Crystals of space group P-3m1, mean nearest-neighbour distances

For 12 crystals of space group P-3m1 I computed the mean nearest-neighbour distances using optB88-vdW as implemented in CP2K. The values are collected below. The mean atomic mass is determined by the formula and is not a computed result.

<table>
<tr><th>crystal</th><th>mean atomic mass (u)</th><th>mean nearest-neighbour distance (Å)</th></tr>
<tr><td>Ta4W5</td><td>182.56</td><td>2.754</td></tr>
<tr><td>WMoTe4</td><td>131.70</td><td>2.767</td></tr>
<tr><td>Au2Ge2Te5</td><td>130.80</td><td>2.947</td></tr>
<tr><td>CdGe2I6</td><td>113.23</td><td>3.071</td></tr>
<tr><td>RhRu</td><td>101.99</td><td>2.656</td></tr>
<tr><td>PtMoSe4</td><td>101.15</td><td>2.569</td></tr>
<tr><td>WMoSe4</td><td>99.28</td><td>2.561</td></tr>
<tr><td>Hf2TiSe6</td><td>97.63</td><td>2.651</td></tr>
<tr><td>TiMo2Se6</td><td>79.29</td><td>2.572</td></tr>
<tr><td>Mo2Se3S</td><td>76.81</td><td>2.525</td></tr>
<tr><td>WMoS4</td><td>68.01</td><td>2.423</td></tr>
<tr><td>Zr2MoN3</td><td>53.40</td><td>2.250</td></tr>
</table>

CdGe2I6 has the largest mean nearest-neighbour distance in the table, 3.071 Å, and Zr2MoN3 the smallest, 2.250 Å. On the whole, the mean atomic mass is higher where the mean nearest-neighbour distance is larger. Compare CdGe2I6 with Ta4W5: the first has the larger mean nearest-neighbour distance (3.071 Å against 2.754 Å) and still the lower mean atomic mass (113.23 u against 182.56 u). A further exception appears when I compare Hf2TiSe6 with PtMoSe4. Hf2TiSe6 has the larger mean nearest-neighbour distance of the two, 2.651 Å against 2.569 Å, yet the mean atomic mass of Hf2TiSe6 is lower, with 97.63 u against 101.15 u for PtMoSe4. Along WMoS4 2.423 Å, WMoSe4 2.561 Å, WMoTe4 2.767 Å, each step down the group raises the mean nearest-neighbour distance.